What follows is a table of 9 point defects in crystals that contain oxygen together with their distance to the site's neighbours and substitution energy. The values are not measured but calculated, using PET-OMat-S as implemented in UPET.

| crystal | crystal structure | defect | mean distance to neighbours (Å) | substitution energy (eV) |
|---|---|---|---|---|
| Sn3PbO4 | – | Sb-doped, sheet, cell of 32 atoms | 2.1000 | 0.40 |
| ScTaO4 | P2/c | Zr-doped, cell of 24 atoms | 2.1199 | 0.83 |
| Zn2Al3InO8 | Cm | Ti-doped, cell of 28 atoms | 1.9449 | 0.93 |
| AlInCu2O4 | R-3m | Cd-doped, cell of 32 atoms | 2.2343 | 1.62 |
| ZrHfO4 | P-4m2 | Y-doped, cell of 24 atoms | 2.2679 | 2.05 |
| MgZnSiO4 | Imma | B-doped, cell of 56 atoms | 1.8714 | 2.61 |
| Si2N2O | Cmc2_1 | Sb-doped, cell of 30 atoms | 2.0617 | 6.03 |
| LiNbO3 | R3c | Pt-doped, cell of 70 atoms | 2.2506 | 6.15 |
| GeO2 | P4_2/mnm | Au-doped, cell of 24 atoms | 2.0389 | 6.20 |

The distance to the site's neighbours and the substitution energy of these crystals do not appear to be related in any clear way. Of the crystals listed, Au-doped GeO2 has the highest substitution energy, 6.20 eV, and Sb-doped Sn3PbO4 the lowest, at 0.40 eV.